### Lattice parameter a and lattice parameter b of crystals of space group P1 that contain nitrogen

The lattice parameter a and lattice parameter b of 12 crystals of space group P1 that contain nitrogen were computed with PET-MAD-S 1.6+D3(BJ) in UPET. The table collects the results.

| crystal | a (Å) | b (Å) |
|---|---|---|
| MgZn3Si2Ge2N8 | 5.0901 | 5.3279 |
| Zn4SiGeSn2N8 | 5.2671 | 5.5845 |
| Sc5Ga2InN8 | 5.8575 | 5.9002 |
| Mg3ZnSi2Ge2N8 | 5.0708 | 5.3470 |
| YAl6GaIn4N12 | 6.3020 | 6.5699 |
| Al2Ga3InN6 | 5.5549 | 5.5565 |
| Al3InB2N6 | 4.7261 | 5.1822 |
| Al3GaB2N6 | 4.6566 | 5.0849 |
| Al3Ga2InN6 | 5.5323 | 5.5315 |
| MgZnSiGeN4 | 5.0813 | 5.3372 |
| ScGaIn2N4 | 6.4878 | 6.4820 |
| Al4GaInN6 | 5.5119 | 5.5131 |

The lattice parameter b tends to be larger in crystals whose lattice parameter a is larger. MgZn3Si2Ge2N8 and Mg3ZnSi2Ge2N8 go against this tendency. The lattice parameter a of MgZn3Si2Ge2N8 is larger (5.0901 Å against 5.0708 Å), yet its lattice parameter b is smaller (5.3279 Å against 5.3470 Å). YAl6GaIn4N12 has the largest lattice parameter b, at 6.5699 Å, and Al3GaB2N6 the smallest, at 5.0849 Å. For the 7 crystals that contain indium, the mean lattice parameter b is 5.8193 Å, against 5.3363 Å for the rest.

These calculations do not show whether all of these crystals can be made. Some exist only on paper.